Calculated birefringence and elastic constant C12 are given for 10 crystals that contain aluminium. The calculations were done with PBE in VASP.

<table>
<tr><th>crystal</th><th>birefringence, extraordinary less ordinary index</th><th>C12 (GPa)</th></tr>
<tr><td>AlF3 (R-3c)</td><td>0.001</td><td>-44.8</td></tr>
<tr><td>AlPO4 (I-4)</td><td>0.003</td><td>-28.4</td></tr>
<tr><td>RbAlGeO4 (P6_3)</td><td>-0.012</td><td>30.2</td></tr>
<tr><td>Al2CdTe4 (spinel)</td><td>0.000</td><td>40.7</td></tr>
<tr><td>AlAs (zinc blende)</td><td>0.000</td><td>49.0</td></tr>
<tr><td>YAlN2 (R3m)</td><td>-0.188</td><td>80.5</td></tr>
<tr><td>Al5GaN6 (P31m)</td><td>0.046</td><td>124.7</td></tr>
<tr><td>ScAl5N6 (R3)</td><td>0.062</td><td>137.3</td></tr>
<tr><td>AlBN2 (P3m1)</td><td>-0.009</td><td>161.4</td></tr>
<tr><td>LaAlO3 (R-3c)</td><td>-0.021</td><td>163.9</td></tr>
</table>

Of all entries, the elastic constant C12 of LaAlO3 is highest (163.9 GPa). That of AlF3 is lowest (-44.8 GPa). In this table, no clear relation is seen between birefringence and elastic constant C12.